## Density and mean nearest-neighbour distance of crystals that contain molybdenum

Below are the density and mean nearest-neighbour distance of 8 crystals that contain molybdenum. They were calculated with PBEsol. The program was VASP 6.6.1.

```
crystal      structure  density (g/cm³)  mean nearest-neighbour distance (Å)
Ru2MoB4           Immm            8.856                                1.997
RuMo                C2           11.399                                2.641
TiMo3N4           C2/m            8.391                                2.132
CrAgMoBiO8         I-4            6.441                                1.840
Ta3Al2Mo3C4       P3m1           10.236                                2.246
MoF3              R-3c            4.307                                2.034
MgMoH2O5           P-1            3.190                                1.536
CoRe6Mo          P-6m2           18.671                                2.678
```

The density ranges from 3.190 g/cm³ for MgMoH2O5 to 18.671 g/cm³ for CoRe6Mo. Where the density is higher, the mean nearest-neighbour distance is usually larger too. Ru2MoB4 and TiMo3N4 form an exception. Ru2MoB4 has the higher density of the two, with 8.856 g/cm³ against 8.391 g/cm³. Its mean nearest-neighbour distance, however, is smaller, with 1.997 Å against 2.132 Å.